## Calculated elastic constant C13 and formation energy for crystals that contain phosphorus

The table below lists the elastic constant C13 and formation energy of 11 crystals that contain phosphorus, all calculated with MACE-MPA-0 in MACE.

```
crystal,structure,C13 (GPa),formation energy (eV/atom)
V2MnCoP2,R3m,178.5,-0.46
MoP,WC type,155.1,-0.67
TaMnP2,P-3m1,133.0,-0.68
LaCuPS,P4/nmm,79.8,-1.07
In2PN,P-4m2,64.6,0.03
AlB2SbP2,P3m1,61.8,-0.01
LuYBiP,R3m,61.1,-1.18
AlInBiP,P3m1,47.3,-0.05
AlGa6As3P4,R3m,42.6,-0.42
CaMgTi2P4,P4/mmm,36.7,-0.73
SrPI,I4mm,-0.2,-0.79
```

Comparing formation energy and elastic constant C13 in this table, no clear relation between the two appears. Looking down the column, V2MnCoP2 has the highest elastic constant C13 in the table (178.5 GPa), while SrPI has the lowest (−0.2 GPa).